## Crystals of two elements: shear modulus, mean nearest-neighbour distance and bulk modulus

Here are the shear modulus, mean nearest-neighbour distance and bulk modulus of 16 crystals of two elements, as obtained from rSCAN calculations with GPAW 26.7.0.

```
crystal             shear modulus (GPa)  mean nearest-neighbour distance (Å)  bulk modulus (GPa)
TlI (rock salt)                    6.41                               3.5196                16.1
BaTe (rock salt)                  18.03                               3.5380                30.2
BaCl2 (fluorite)                  12.96                               3.1819                32.6
CuI (zinc blende)                 15.24                               2.6202                43.0
LaZn (CsCl type)                  27.09                               3.2490                48.8
CuBr (zinc blende)                11.11                               2.4555                49.3
AlSb (zinc blende)                32.88                               2.6713                55.8
InAs (zinc blende)                29.13                               2.6426                56.8
CuCl (zinc blende)                 8.66                               2.3198                58.2
InP (zinc blende)                 35.05                               2.5516                68.6
BaO (rock salt)                   39.35                               2.7814                75.9
AlAs (zinc blende)                45.11                               2.4589                76.0
GaP (R-3m)                        55.90                               2.2966                83.6
InP (rock salt)                   42.49                               2.7439                85.0
AlNi (CsCl type)                  79.11                               2.4803               176.2
AlN (rock salt)                  241.00                               2.0193               279.8
```

The shear modulus ranges from 6.41 GPa for TlI up to 241.00 GPa for AlN. There is a tendency for the bulk modulus to be higher where the shear modulus is higher.

An exception to this is BaTe compared with CuCl. Its shear modulus is higher (18.03 GPa against 8.66 GPa), and still its bulk modulus (30.2 GPa) is lower than that of CuCl (58.2 GPa). The 4 crystals that contain aluminium have a mean shear modulus of 99.53 GPa, against 25.12 GPa for the rest.